The table holds 9 crystals that contain tantalum. It lists their density of states near the Fermi level, volume per atom, formation energy and density. The unnamed code was used to compute these with r2SCAN.

| crystal | structure | DOS within 0.2 eV of the Fermi level (states/eV per atom) | volume per atom (Å³) | formation energy (eV/atom) | density (g/cm³) |
|---|---|---|---|---|---|
| TaNb2C3 | P-6m2 | 0.79 | 11.567 | -0.2703 | 9.637 |
| TaVS5 | I4mm | 0.55 | 31.464 | -0.5339 | 2.957 |
| TaVSi | P3m1 | 0.50 | 15.835 | 0.0711 | 9.088 |
| Ta3MoN2 | P3m1 | 0.49 | 13.089 | -0.7054 | 14.100 |
| TaSeO | Cmmm | 0.41 | 16.497 | -1.6455 | 9.258 |
| TaMoN2 | Pmm2 | 0.38 | 10.434 | -0.8769 | 12.131 |
| TaGeC2 | R3m | 0.31 | 13.201 | 0.2633 | 8.730 |
| HfTaCN | P4/mmm | 0.31 | 11.364 | -1.2663 | 14.081 |
| TaWSe8 | P422 | 0.27 | 22.604 | -0.3669 | 7.321 |

Knowing the density of states near the Fermi level does not help to predict the formation energy for these crystals. Of all crystals here, TaNb2C3 has the highest density of states near the Fermi level. Its value is 0.79 states/eV per atom. The lowest density of states near the Fermi level is that of TaWSe8, at 0.27 states/eV per atom.